## Density and volume per atom for a set of crystals that contain gallium

For 7 crystals that contain gallium I calculated the density and volume per atom with PBEsol, running the calculations in GPAW. The table lists the results. Unlike the other columns, the mean atomic mass needs no calculation beyond the formula.

| crystal | structure | density (g/cm³) | mean atomic mass (u) | volume per atom (Å³) |
|---|---|---|---|---|
| NaLiGa2Te4 | P-42c | 4.5 | 85 | 31.3 |
| GaSbAs2 | R3m | 5.1 | 85 | 28.0 |
| Ga5Sb3As2 | R3m | 5.4 | 86 | 26.3 |
| Ga4InSb2As3 | Cm | 5.5 | 86 | 26.1 |
| GaAg2BTe3Se | P1 | 6.3 | 95 | 25.2 |
| GaInAu2S4 | I-42m | 6.5 | 88 | 22.4 |
| ZrGa2 | Cmmm | 7.4 | 77 | 17.3 |

In this table NaLiGa2Te4 reaches the largest volume per atom, 31.3 Å³, while ZrGa2 has the smallest volume per atom, 17.3 Å³. Ordering the rows by rising volume per atom orders them by falling density, with no exception.

These results do not establish that all of the crystals can be produced. Some of them have so far only been described on paper.